SIESTA 5.4.2 calculations at the PBEsol level gave the gap between filled and empty levels and maximum atomic spin moment of 10 point defects in crystals that contain magnesium shown in the table. Before the calculations, the structures were relaxed using r2SCAN.

```
crystal       crystal structure                                      defect  gap between filled and empty levels (eV)  max. spin moment of an atom (μB)
MgZnAl2Ga2O8               Imm2         Mg-on-Ga antisite, cell of 28 atoms                                      0.00                              0.15
MgO2                       Pa-3           Li interstitial, cell of 25 atoms                                      0.00                              0.15
Mg2ZnO3                   P-3m1                Zn vacancy, cell of 23 atoms                                      0.00                              0.23
MgTe                   wurtzite                Mg vacancy, cell of 35 atoms                                      0.00                              0.36
MgZn2O3                      R3  Mg vacancy (site 2 of 2), cell of 23 atoms                                      0.00                              0.38
MgCN2                      R-3m    far pair of Ge dopants, cell of 64 atoms                                      0.07                              0.42
MgZnO2                       Cm  Zn vacancy (site 1 of 4), cell of 31 atoms                                      0.04                              0.50
SrMg2N2                    P4mm                   C-doped, cell of 40 atoms                                      0.19                              0.66
Mg2AlAgTe4                I-42m                  Ti-doped, cell of 40 atoms                                      0.10                              1.06
MgMnO2                   P2_1/m            O interstitial, cell of 33 atoms                                      1.00                              4.33
```

There is a tendency for the maximum atomic spin moment to be larger in crystals whose gap between filled and empty levels is larger. MgCN2 (far pair of Ge dopants) has a larger gap between filled and empty levels than the Zn vacancy in MgZnO2 (0.07 eV against 0.04 eV), but its maximum atomic spin moment is smaller (0.42 μB against 0.50 μB).